**Crystals that contain tin: density of states near the Fermi level and mean nearest-neighbour distance**

This table covers 11 crystals that contain tin. For each crystal it gives density of states near the Fermi level and mean nearest-neighbour distance. The values come from r2SCAN calculations run in GPAW 26.7.0.

| crystal | structure | DOS within 0.2 eV of the Fermi level (states/eV per atom) | mean nearest-neighbour distance (Å) |
|---|---|---|---|
| Si4GeSn3 | P3m1 | 0.017 | 2.5069 |
| Ge4SnPb | P3m1 | 0.088 | 2.5691 |
| Si5Ge2Sn | P3m1 | 0.095 | 2.4101 |
| GeSnPb4 | P3m1 | 0.192 | 2.8401 |
| LiCdPtSn | F-43m | 0.262 | 2.8358 |
| CuAuPt4Sn2 | Amm2 | 0.330 | 2.7584 |
| MgAuSn | half-Heusler | 0.331 | 2.7901 |
| In3CuAg2Sn2 | Pm | 0.404 | 2.7896 |
| Lu2Pd2Sn | P4/mbm | 0.458 | 2.8241 |
| CaTl2Sn | P4/mmm | 0.495 | 3.3552 |
| ScAuSn | P6_3/mmc | 0.774 | 2.8523 |

The density of states near the Fermi level and the mean nearest-neighbour distance mostly rise together. Where the density of states near the Fermi level is higher, the mean nearest-neighbour distance is usually larger too. In3CuAg2Sn2 and GeSnPb4 are an example of an exception. Although the density of states near the Fermi level of In3CuAg2Sn2 is higher, at 0.404 states/eV per atom against 0.192 states/eV per atom, its mean nearest-neighbour distance is smaller, at 2.7896 Å against 2.8401 Å. Another exception is MgAuSn compared with LiCdPtSn. MgAuSn has the higher density of states near the Fermi level, at 0.331 states/eV per atom against 0.262 states/eV per atom. Its mean nearest-neighbour distance is nonetheless smaller, at 2.7901 Å against 2.8358 Å. Of all crystals in the table, CaTl2Sn has the largest mean nearest-neighbour distance, with 3.3552 Å. Si5Ge2Sn has the smallest, with 2.4101 Å.